I computed the densities of states near the Fermi level of 19 crystals that contain tin at the PBE level with Quantum ESPRESSO, and the table below summarizes the values. I took the geometries from a prior relaxation with PBEsol. Note on the mean atomic mass: it follows from the formula and does not depend on the calculations.

```json
[
  {"crystal": "Mo3Ge5Sn2", "structure": "I-4m2", "DOS within 0.2 eV of the Fermi level (states/eV per atom)": 0.801, "mean atomic mass (u)": 89},
  {"crystal": "CoRuSn4", "structure": "P4/mmm", "DOS within 0.2 eV of the Fermi level (states/eV per atom)": 0.722, "mean atomic mass (u)": 106},
  {"crystal": "Ni4CuAuSn2", "structure": "Amm2", "DOS within 0.2 eV of the Fermi level (states/eV per atom)": 0.585, "mean atomic mass (u)": 92},
  {"crystal": "CoAuSn2", "structure": "P-3m1", "DOS within 0.2 eV of the Fermi level (states/eV per atom)": 0.546, "mean atomic mass (u)": 123},
  {"crystal": "Sn3Sb", "structure": "Pmmm", "DOS within 0.2 eV of the Fermi level (states/eV per atom)": 0.542, "mean atomic mass (u)": 119},
  {"crystal": "Ta3GeSnC3", "structure": "R3m", "DOS within 0.2 eV of the Fermi level (states/eV per atom)": 0.517, "mean atomic mass (u)": 96},
  {"crystal": "Ni3Sn2Bi2", "structure": "Cm", "DOS within 0.2 eV of the Fermi level (states/eV per atom)": 0.448, "mean atomic mass (u)": 119},
  {"crystal": "CoPdSn4", "structure": "P4/mmm", "DOS within 0.2 eV of the Fermi level (states/eV per atom)": 0.427, "mean atomic mass (u)": 107},
  {"crystal": "NiAg2Sn", "structure": "Pmmn", "DOS within 0.2 eV of the Fermi level (states/eV per atom)": 0.409, "mean atomic mass (u)": 98},
  {"crystal": "GeSnPb3C3", "structure": "R3m", "DOS within 0.2 eV of the Fermi level (states/eV per atom)": 0.382, "mean atomic mass (u)": 106},
  {"crystal": "NiAg5Sn2", "structure": "Pm", "DOS within 0.2 eV of the Fermi level (states/eV per atom)": 0.375, "mean atomic mass (u)": 104},
  {"crystal": "Ag2AuSn3", "structure": "Fmm2", "DOS within 0.2 eV of the Fermi level (states/eV per atom)": 0.352, "mean atomic mass (u)": 128},
  {"crystal": "MnAl2ReSn2", "structure": "P-4m2", "DOS within 0.2 eV of the Fermi level (states/eV per atom)": 0.341, "mean atomic mass (u)": 89},
  {"crystal": "NiCu2Ag3Sn2", "structure": "Pmm2", "DOS within 0.2 eV of the Fermi level (states/eV per atom)": 0.335, "mean atomic mass (u)": 93},
  {"crystal": "RhSn", "structure": "P6/mmm", "DOS within 0.2 eV of the Fermi level (states/eV per atom)": 0.311, "mean atomic mass (u)": 111},
  {"crystal": "NiPdSn2", "structure": "Pmn2_1", "DOS within 0.2 eV of the Fermi level (states/eV per atom)": 0.273, "mean atomic mass (u)": 101},
  {"crystal": "CaCdSn", "structure": "P-62m", "DOS within 0.2 eV of the Fermi level (states/eV per atom)": 0.142, "mean atomic mass (u)": 90},
  {"crystal": "Ge5Sn2Pb3", "structure": "I-4m2", "DOS within 0.2 eV of the Fermi level (states/eV per atom)": 0.134, "mean atomic mass (u)": 122},
  {"crystal": "SiSn", "structure": "Cm", "DOS within 0.2 eV of the Fermi level (states/eV per atom)": 0.054, "mean atomic mass (u)": 73}
]
```

Of the crystals in the table, Mo3Ge5Sn2 has the highest density of states near the Fermi level (0.801 states/eV per atom) and SiSn the lowest (0.054 states/eV per atom). I could not identify a clear trend linking the densities of states near the Fermi level to the mean atomic masses in this set. Averaged over the 3 crystals that contain cobalt, the density of states near the Fermi level is 0.565 states/eV per atom. For the remaining crystals, the mean is 0.375 states/eV per atom.